Calculated band gap and ionisation energy for films with (100) faces

The table lists band gap and ionisation energy for 12 films with (100) faces, calculated with HSE06+D3(BJ) in VASP. Structural relaxation was done beforehand, with PBEsol.

<table>
<tr><th>crystal</th><th>crystal structure</th><th>film</th><th>band gap (eV)</th><th>ionisation energy (eV)</th></tr>
<tr><td>Ga2O3(100)</td><td>–</td><td>12 Å, Ga at the surface</td><td>4.05</td><td>8.27</td></tr>
<tr><td>Ga3InO6(100)</td><td>–</td><td>12 Å, In at the surface</td><td>3.75</td><td>7.73</td></tr>
<tr><td>ZnCd4Se2S3(100)</td><td>Imm2</td><td>8.2 Å</td><td>2.68</td><td>6.53</td></tr>
<tr><td>GaInSeS(100)</td><td>Pmn2_1</td><td>7.7 Å</td><td>1.87</td><td>6.19</td></tr>
<tr><td>Al5As4P(100)</td><td>Imm2</td><td>6.0 Å</td><td>0.86</td><td>5.85</td></tr>
<tr><td>GaInSb2(100)</td><td>Pmn2_1</td><td>4.4 Å</td><td>1.92</td><td>5.43</td></tr>
<tr><td>Al5Sb2P3(100)</td><td>I-4m2</td><td>4.1 Å</td><td>1.93</td><td>5.41</td></tr>
<tr><td>Al4GaSb5(100)</td><td>Imm2</td><td>8.7 Å</td><td>1.27</td><td>5.22</td></tr>
<tr><td>In3SbP2(100)</td><td>I-4m2</td><td>6.5 Å</td><td>0.65</td><td>5.04</td></tr>
<tr><td>AgP2(100)</td><td>P2_1/c</td><td>11.3 Å</td><td>1.76</td><td>4.36</td></tr>
<tr><td>KCdSb(100)</td><td>P4/nmm</td><td>11.9 Å</td><td>0.79</td><td>3.66</td></tr>
<tr><td>KZnBi(100)</td><td>P4/nmm</td><td>4.7 Å</td><td>0.48</td><td>3.01</td></tr>
</table>

The ionisation energy ranges from 3.01 eV for KZnBi(100) up to 8.27 eV for Ga2O3(100). There is a tendency for the ionisation energy to be higher in crystals whose band gap is larger. Al5Sb2P3(100) and GaInSeS(100) go against this. The band gap is 1.93 eV for Al5Sb2P3(100) and 1.87 eV for GaInSeS(100), while the ionisation energy is 5.41 eV for Al5Sb2P3(100) and 6.19 eV for GaInSeS(100), so Al5Sb2P3(100) has the lower ionisation energy despite its larger band gap. Of the crystals in the table, 5 contain gallium. Their mean ionisation energy is 6.57 eV, and that of the others is 4.84 eV.